# Films with (110) faces, surface energy, density of states near the Fermi level and work function

Computed with LDA (VASP): surface energy, density of states near the Fermi level and work function for 13 films with (110) faces.

```
crystal,crystal structure,film,surface energy (J/m²),DOS within 0.2 eV of the Fermi level (states/eV per atom),work function (eV)
HgPd(110),P4/mmm,10.6 Å,1.185,0.34,4.8
Au(110),fcc,5.7 Å,1.386,0.35,5.4
SrSi2(110),I4_1/amd,4.6 Å,0.816,0.35,3.2
PtSn4(110),Ccce,8.3 Å,0.777,0.45,4.4
RuSi(110),CsCl type,6.1 Å,2.062,0.53,5.2
LaSe(110),rock salt,12.7 Å,1.089,0.54,2.7
WSi2(110),I4/mmm,6.8 Å,2.587,0.69,4.6
MoSiGe(110),I4mm,6.8 Å,2.241,0.70,4.5
LaNiSi(110),I4_1md,5.8 Å,1.403,0.80,3.5
WMo4(110),I4/m,4.9 Å,3.600,1.06,4.2
FeCoRuSi(110),F-43m,6.0 Å,2.480,1.06,5.1
Ti2InAg(110),P4mm,9.3 Å,1.439,1.23,4.4
Fe2CoNi(110),P4/mmm,5.1 Å,3.159,1.41,5.2
```

A higher density of states near the Fermi level usually goes with a higher surface energy. Compare Ti2InAg(110) and WSi2(110): the density of states near the Fermi level of Ti2InAg(110) is higher (1.23 states/eV per atom against 0.69 states/eV per atom), while its surface energy is lower (1.439 J/m² against 2.587 J/m²). The highest density of states near the Fermi level belongs to Fe2CoNi(110) (1.41 states/eV per atom) and the lowest to HgPd(110) (0.34 states/eV per atom).